The table below gives the work function and density of states near the Fermi level of 12 films with (110) faces. All values come from WC calculations carried out in GPAW. We take the crystal structures from relaxations carried out beforehand with r2SCAN.

```
crystal	crystal structure	film	work function (eV)	DOS within 0.2 eV of the Fermi level (states/eV per atom)
MoAs2(110)	C2/m	6.1 Å	4.838	0.72
NiSi(110)	Pmmn	8.8 Å	4.832	0.24
FeSi2(110)	fluorite	7.6 Å	4.820	0.71
Mo(110)	bcc	6.6 Å	4.782	1.02
Ag5Au4(110)	I4/mmm	12.2 Å	4.757	0.30
ScAl2GaP4(110)	P4/mmm	10.3 Å	4.668	0.32
SnAs(110)	rock salt	16.2 Å	4.595	0.43
MnRhSb(110)	half-Heusler	10.6 Å	4.443	0.65
TiFe(110)	CsCl type	4.1 Å	4.338	1.47
Ti2AlCu(110)	Pmmm	6.9 Å	4.323	1.16
LiPd2Ge(110)	Heusler	6.4 Å	4.069	0.45
Li2GaAu(110)	F-43m	6.5 Å	3.694	0.36
```

The work function does not follow the density of states near the Fermi level in any evident way here. TiFe(110) shows the highest density of states near the Fermi level in the table (1.47 states/eV per atom), while NiSi(110) shows the lowest (0.24 states/eV per atom).